What follows is a table of formation energies for 10 crystals that contain cadmium, computed with PBE in GPAW. Unlike the other columns, the mean atomic mass follows from the formula alone. As with any calculation of this kind, it is not clear from these results whether all of these crystals can be made. Some have never been made.

```
crystal             mean atomic mass (u)  formation energy (eV/atom)
Zn2Cd2HgSe5 (P3m1)                    95                       -0.55
Cd3HgTe2Se2 (P3m1)                   119                       -0.46
Cd2HgTe3 (C222_1)                    135                       -0.37
CdPbS2 (R3m)                          96                       -0.49
ZnCdCo4O8 (F-43m)                     39                       -1.09
CrCdTe2 (R3m)                        105                       -0.13
MgZn4Cd3O8 (P3m1)                     47                       -1.37
MnCdO2 (R-3m)                         50                       -1.07
ZnCd2TeS2 (Imm2)                      80                       -0.58
Mg3CdCu2Te6 (Pm)                      90                       -0.46
```

By and large, the mean atomic mass is higher for crystals whose formation energy is higher. An exception shows up with Mg3CdCu2Te6, whose formation energy of -0.46 eV/atom is higher than that of CdPbS2 (-0.49 eV/atom). Its mean atomic mass, 90 u, is nonetheless lower than the 96 u of CdPbS2.